Below, the maximum zone-centre phonon frequency without LO shift, formation energy, mean nearest-neighbour distance and minimum optical phonon frequency are listed for 16 crystals of space group R3m. These values were obtained from calculations with PET-OMat-S+D3(BJ) in UPET.

| crystal | max. phonon at Γ, no LO shift (cm⁻¹) | formation energy (eV/atom) | mean nearest-neighbour distance (Å) | min. optical phonon at Γ (cm⁻¹) |
|---|---|---|---|---|
| Y2ScAlN4 | 642 | −1.70 | 2.268 | 117 |
| Zr2BrN2Cl | 611 | −1.98 | 2.361 | 95 |
| Mg2PCl | 398 | −0.91 | 2.453 | 64 |
| Hg5TeSe2S2 | 259 | −0.14 | 2.628 | 15 |
| TaBiC2 | 740 | 0.75 | 2.122 | 51 |
| CdPbTe2 | 166 | −0.14 | 2.890 | 19 |
| CdHgAsBr | 206 | −0.23 | 2.650 | 11 |
| Sc4Al2GaN7 | 710 | −1.59 | 2.143 | 86 |
| B4AsP3 | 807 | −0.33 | 1.956 | 134 |
| BiSbSe3 | 196 | −0.34 | 2.863 | 48 |
| WTeS | 398 | −0.46 | 2.525 | 159 |
| Ga4In3Sb7 | 213 | −0.04 | 2.694 | 20 |
| Mg2PBr | 414 | −0.80 | 2.482 | 47 |
| ZnSnN2 | 625 | −0.01 | 2.048 | 92 |
| In5SbP4 | 322 | −0.12 | 2.573 | 26 |
| YAgTeSe | 169 | −1.02 | 2.892 | 56 |

Of all crystals listed, YAgTeSe has the largest mean nearest-neighbour distance, at 2.892 Å, and B4AsP3 the smallest, at 1.956 Å. Where the mean nearest-neighbour distance is larger, the maximum zone-centre phonon frequency without LO shift is mostly lower. Against this tendency, Sc4Al2GaN7 has a larger mean nearest-neighbour distance than ZnSnN2 (2.143 Å against 2.048 Å) and still a higher maximum zone-centre phonon frequency without LO shift (710 cm⁻¹ against 625 cm⁻¹).